Calculated band gap, mean nearest-neighbour distance and density of crystals of space group Cm that contain oxygen

This table covers 15 crystals of space group Cm that contain oxygen. Their band gap, mean nearest-neighbour distance and density were calculated with r2SCAN using GPAW 26.7.0. The mean atomic mass is not a calculated result. It follows from the chemical formula.

| crystal | band gap (eV) | mean nearest-neighbour distance (Å) | mean atomic mass (u) | density (g/cm³) |
|---|---|---|---|---|
| KPH2SO3 | 5.29 | 1.4898 | 19.02 | 2.2 |
| Mg2TiSiO6 | 4.01 | 1.7779 | 22.06 | 3.4 |
| MgTiO3 | 2.99 | 1.9347 | 24.03 | 4.0 |
| Al2SiGeO7 | 4.43 | 1.7046 | 24.24 | 3.8 |
| CaMgMn3O8 | 1.98 | 1.9225 | 27.48 | 4.2 |
| Sc2SiGeO7 | 5.00 | 1.7541 | 27.51 | 3.8 |
| Sc2TiGeO7 | 4.69 | 1.8375 | 29.31 | 3.8 |
| YAlO3 | 2.86 | 1.9393 | 32.78 | 4.4 |
| CaMg2CdO4 | 2.30 | 2.0278 | 33.14 | 3.8 |
| Y2SiGeO7 | 5.17 | 1.7853 | 35.50 | 4.3 |
| Sc2GeSnO7 | 4.31 | 1.8751 | 35.75 | 4.4 |
| In2SiGeO7 | 3.16 | 1.7618 | 40.21 | 5.3 |
| Sc2HfGeO7 | 5.00 | 1.8811 | 41.18 | 5.1 |
| CdCu2SiSeO3 | 0.00 | 1.9068 | 49.32 | 5.8 |
| ScTa2InO8 | 3.53 | 1.9538 | 54.14 | 7.0 |

CaMg2CdO4 shows the largest mean nearest-neighbour distance in the table (2.0278 Å), while KPH2SO3 shows the smallest (1.4898 Å). Crystals with a larger mean nearest-neighbour distance tend to have a smaller band gap. Compared with In2SiGeO7, Sc2HfGeO7 has a larger mean nearest-neighbour distance, 1.8811 Å against 1.7618 Å. Even so, its band gap of 5.00 eV is larger than that of In2SiGeO7, 3.16 eV.